# Crystals that contain thorium: calculated shear modulus, Debye temperature, elastic constant C11 and mean nearest-neighbour distance

Here we gather the calculated shear modulus, Debye temperature, elastic constant C11 and mean nearest-neighbour distance of 11 crystals that contain thorium. Every value was obtained with r2SCAN using the unnamed plane-wave code.

<table>
<tr><th>crystal</th><th>shear modulus (GPa)</th><th>elastic Debye temperature (K)</th><th>C11 (GPa)</th><th>mean nearest-neighbour distance (Å)</th></tr>
<tr><td>ThOs2 (cubic Laves)</td><td>27.6</td><td>158</td><td>260.7</td><td>2.8767</td></tr>
<tr><td>ThAg2 (P6/mmm)</td><td>37.0</td><td>217</td><td>160.6</td><td>2.9653</td></tr>
<tr><td>ThCo2 (cubic Laves)</td><td>37.5</td><td>234</td><td>194.8</td><td>2.6818</td></tr>
<tr><td>ThP (CsCl type)</td><td>39.7</td><td>240</td><td>197.0</td><td>3.0810</td></tr>
<tr><td>ThNCl (P4/nmm)</td><td>44.8</td><td>292</td><td>184.0</td><td>2.6356</td></tr>
<tr><td>ThIn4C4 (I4/m)</td><td>50.6</td><td>324</td><td>209.6</td><td>2.2808</td></tr>
<tr><td>ThGeO4 (I4_1/amd)</td><td>56.2</td><td>387</td><td>294.4</td><td>1.8572</td></tr>
<tr><td>ThSiO4 (I4_1/amd)</td><td>60.4</td><td>424</td><td>315.7</td><td>1.7604</td></tr>
<tr><td>Th2AlH4 (I4/mcm)</td><td>68.1</td><td>388</td><td>182.7</td><td>2.2134</td></tr>
<tr><td>ThLaRu6B4 (P6/mmm)</td><td>103.7</td><td>440</td><td>393.0</td><td>2.3501</td></tr>
<tr><td>ThRu3B2 (P6/mmm)</td><td>109.8</td><td>433</td><td>421.0</td><td>2.3567</td></tr>
</table>

- On the whole, the mean nearest-neighbour distance and the Debye temperature move in opposite directions: where the mean nearest-neighbour distance is larger, the Debye temperature is mostly lower, with some exceptions.
- A counterexample is provided by ThLaRu6B4, whose mean nearest-neighbour distance of 2.3501 Å is larger than the 1.8572 Å of ThGeO4, while its Debye temperature (440 K) is nevertheless higher than the 387 K of ThGeO4.
- The mean nearest-neighbour distance ranges from 1.7604 Å for ThSiO4 up to 3.0810 Å for ThP, so these two crystals mark the smallest and the largest mean nearest-neighbour distance in the table.